# The minimum direct gaps of crystals of three elements

We look at the minimum direct gaps of 17 crystals of three elements. The numbers are calculated, not measured. The method is PW91, and the program is FLEUR. Structure relaxation was done separately, with r2SCAN. The mean atomic mass follows from the formula, not from the calculations.

| crystal | mean atomic mass (u) | minimum direct gap (eV) |
|---|---|---|
| Pb3SeS2 (I4/mmm) | 127.4 | 0.382 |
| NaCoO2 (R-3m) | 28.5 | 1.076 |
| NbAgN2 (R-3m) | 57.2 | 1.096 |
| MgZrO3 (cubic perovskite) | 32.7 | 1.136 |
| LiNbN2 (R-3m) | 32.0 | 1.391 |
| Sc2AlN3 (Immm) | 26.5 | 1.611 |
| PbTiO3 (cubic perovskite) | 60.6 | 1.639 |
| RbPbCl3 (cubic perovskite) | 79.8 | 2.068 |
| Zr2Pb3O7 (I4/mmm) | 76.3 | 2.112 |
| AlInO3 (R-3c) | 38.0 | 2.219 |
| Cs2TiCl6 (Fm-3m) | 58.5 | 2.260 |
| Ga3AlN4 (P3m1) | 36.5 | 2.368 |
| BaHgO2 (R-3m) | 92.5 | 2.815 |
| HfSnO4 (P4/nbm) | 60.2 | 3.078 |
| SiGeO4 (P2_1/c) | 27.5 | 3.155 |
| AlBN2 (R3m) | 16.5 | 4.076 |
| Y3ScO6 (P3m1) | 40.8 | 4.147 |

Of all crystals in the table, Y3ScO6 has the largest minimum direct gap, at 4.147 eV. The smallest minimum direct gap belongs to Pb3SeS2, at 0.382 eV. For these crystals, the minimum direct gap and the mean atomic mass appear unrelated.